I ran PBE calculations in FLEUR on 9 films with (110) faces to get their density of states near the Fermi level and surface energy. The table gives the results.

| crystal | crystal structure | film | DOS within 0.2 eV of the Fermi level (states/eV per atom) | surface energy (J/m²) |
|---|---|---|---|---|
| CoNiMo2(110) | Pmmm | 8.6 Å | 1.02 | 2.5 |
| Ta(110) | bcc | 11.7 Å | 1.36 | 2.3 |
| CoPt(110) | P4/mmm | 9.5 Å | 1.39 | 2.2 |
| Pt(110) | fcc | 4.2 Å | 2.65 | 2.0 |
| TiSi(110) | rock salt | 9.0 Å | 0.69 | 1.9 |
| Zr2CuOs(110) | P4/mmm | 4.6 Å | 0.92 | 1.6 |
| HfPd2(110) | I4/mmm | 12.1 Å | 0.54 | 1.4 |
| Li(110) | bcc | 12.1 Å | 0.52 | 0.5 |
| K(110) | bcc | 11.2 Å | 0.89 | 0.1 |

Of all entries, Pt(110) comes out with the highest density of states near the Fermi level (2.65 states/eV per atom), while Li(110) has the lowest (0.52 states/eV per atom). Crystals with a higher surface energy mostly have a higher density of states near the Fermi level as well, though not without exceptions. An exception I find is CoNiMo2(110), whose surface energy (2.5 J/m²) is higher than that of Pt(110) (2.0 J/m²) while its density of states near the Fermi level (1.02 states/eV per atom) is lower than that of Pt(110) (2.65 states/eV per atom).